The table lists the bulk modulus, Poisson's ratio and Young's modulus of 10 crystals of two elements, calculated with rVV10 in the unnamed code.

| crystal | bulk modulus (GPa) | Poisson's ratio | Young's modulus (GPa) |
|---|---|---|---|
| Se2C (rutile) | 8 | 0.38 | 6 |
| Ta2O5 (C2/m) | 201 | 0.37 | 155 |
| CO2 (P4_2/mnm) | 10 | 0.30 | 12 |
| YCu (CsCl type) | 73 | 0.30 | 89 |
| PbTe (rock salt) | 40 | 0.25 | 60 |
| SiSe2 (CdI2 type) | 40 | 0.25 | 60 |
| As2Te3 (R-3m) | 39 | 0.25 | 59 |
| P2Te3 (C2/m) | 39 | 0.25 | 59 |
| ZrSe2 (CdI2 type) | 35 | 0.24 | 56 |
| GeTe (rock salt) | 47 | 0.18 | 90 |

Extremes of bulk modulus: maximum 201 GPa (Ta2O5), minimum 8 GPa (Se2C). Crystals with a higher bulk modulus tend to have a higher Young's modulus. A deviation: YCu has bulk modulus 73 GPa and Young's modulus 89 GPa, while GeTe has bulk modulus 47 GPa and Young's modulus 90 GPa. Although the bulk modulus of YCu is higher, its Young's modulus is lower.